## Calculated formation energy and effective hole mass for crystals of four elements

Using SIESTA and AM05, the formation energy and effective hole mass were calculated for 13 crystals of four elements, as listed in the table below.

| crystal | structure | formation energy (eV/atom) | hole mass (mₑ) |
|---|---|---|---|
| Y2TaNbO8 | Immm | -3.199 | 2.370 |
| NaCaLaCl6 | P312 | -2.421 | 1.496 |
| SrLuCuS3 | Cmcm | -1.732 | 0.550 |
| AlCd2AuTe4 | I-42m | -0.214 | 0.148 |
| Ti2GeSnO8 | Pmmm | -2.374 | 1.669 |
| ZnHgPbSe3 | P3m1 | -0.372 | 0.587 |
| YScAl2O6 | R32 | -3.383 | 0.913 |
| LaCuSO | P4/nmm | -2.149 | 0.727 |
| Al6GaAs6P | Cm | -0.424 | 0.231 |
| Mg4PNCl2 | I-4m2 | -1.018 | 0.907 |
| MgZn5Cd2O8 | Pm | -1.547 | 0.450 |
| SrScCuS3 | Cmcm | -1.701 | 0.541 |
| BaLaBiCl8 | C2 | -1.947 | 1.643 |

As a rule, the formation energy goes down as the effective hole mass goes up, though not in every case. It does not hold for Ti2GeSnO8 and YScAl2O6. Here the crystal with the larger effective hole mass, Ti2GeSnO8 (1.669 mₑ against 0.913 mₑ), is also the one whose formation energy is higher (-2.374 eV/atom against -3.383 eV/atom).

ZnHgPbSe3 and MgZn5Cd2O8 are a further exception. ZnHgPbSe3 has the larger effective hole mass (0.587 mₑ against 0.450 mₑ), yet its formation energy is higher (-0.372 eV/atom against -1.547 eV/atom). With an effective hole mass of 0.913 mₑ, YScAl2O6 is very close to Mg4PNCl2 at 0.907 mₑ. In formation energy, however, the two are well apart, at -3.383 eV/atom and -1.018 eV/atom. For the 3 crystals that contain aluminium, the mean effective hole mass is 0.431 mₑ, while the other crystals average 1.094 mₑ. Of all the crystals listed, Y2TaNbO8 comes out with the largest effective hole mass (2.370 mₑ), while AlCd2AuTe4 has the smallest (0.148 mₑ).